**Table of maximum zone-centre phonon frequency without LO shift, density and minimum optical phonon frequency for crystals that contain hafnium**

The table below lists the maximum zone-centre phonon frequency without LO shift, density and minimum optical phonon frequency of 12 crystals that contain hafnium, as calculated with MACE-MPA-0 in MACE. The column with the mean atomic mass requires no calculation, since it is determined by the formula alone.

```
crystal,structure,"max. phonon at Γ, no LO shift (cm⁻¹)",density (g/cm³),mean atomic mass (u),min. optical phonon at Γ (cm⁻¹)
ZrHf2TiSe8,C222,202,5.904,94,-83.57
ZrHfPtP,P2_1/m,282,11.479,124,69.01
HfRuB,P-62m,444,12.169,97,112.30
HfNbCN,P4/mmm,494,10.720,74,134.45
ZrHfTiO6,Imm2,644,7.200,46,-133.53
Zr3HfO8,P-42m,684,6.887,48,32.38
Sr3Hf2TaO9,P4/mmm,739,7.508,63,-27.95
CaHfAl2O6,Imm2,755,5.987,37,-154.45
BaCaHf2O6,Amm2,785,7.248,63,-85.17
Sr3Zr2HfO9,P-3m1,806,5.829,51,-133.12
HfSiGe2O8,C222,839,6.002,40,106.78
HfAl4Si2GeO14,Cm,1090,4.329,29,-84.46
```

As the density increases, the mean atomic mass mostly increases too. Compare ZrHfTiO6 with ZrHf2TiSe8. The density is higher for ZrHfTiO6 (7.200 g/cm³, against 5.904 g/cm³), while the mean atomic mass of ZrHfTiO6 is lower (46 u, against 94 u). Its atoms taking up more room (26.432 Å³ against 10.598 Å³), ZrHf2TiSe8 is the less dense of the two, even though its atoms are heavier than those of ZrHfTiO6. In the table of phonon frequencies, a negative value denotes an imaginary frequency. Its presence means that the structure is not stable in this form. Whether all of these crystals can actually be made is not shown by calculations of this kind, and some of them exist only on paper.